Reflectance at 589 nm, refractive index at 193 nm, extinction coefficient at 193 nm and onset of strong absorption for crystals of space group Cm

This table holds calculated reflectance at 589 nm, refractive index at 193 nm, extinction coefficient at 193 nm and onset of strong absorption for 9 crystals of space group Cm. The method is r2SCAN (shifted to the HSE06 gap), and the program is VASP 6.6.1.

| crystal | reflectance at 589 nm (%) | refractive index at 193 nm | extinction coefficient at 193 nm | onset of absorption above 10 per μm (eV) |
|---|---|---|---|---|
| CaNbVO6 | 13.8 | 2.62 | 0.79 | 4.17 |
| Ag2HgSnSe2S2 | 26.5 | 2.26 | 1.38 | 2.02 |
| Al2AsN | 23.8 | 2.25 | 2.23 | 3.42 |
| BaSrBi2O6 | 48.0 | 2.22 | 0.90 | 1.80 |
| YScC3N6 | 14.5 | 2.19 | 1.29 | 4.29 |
| Cu2HgGeTeS3 | 31.1 | 2.12 | 1.73 | 1.88 |
| BaSrAs2O6 | 13.6 | 2.07 | 0.46 | 3.11 |
| BaSrSb2O6 | 19.5 | 2.06 | 0.49 | 2.68 |
| ScInC3N6 | 15.5 | 1.85 | 1.11 | 3.69 |

A higher onset of strong absorption tends to go with a lower reflectance at 589 nm. YScC3N6 and BaSrAs2O6 break the pattern. The onset of strong absorption of YScC3N6 is higher (4.29 eV against 3.11 eV), but its reflectance at 589 nm is higher (14.5 % against 13.6 %). Reflectance at 589 nm ranges from 13.6 % for BaSrAs2O6 to 48.0 % for BaSrBi2O6.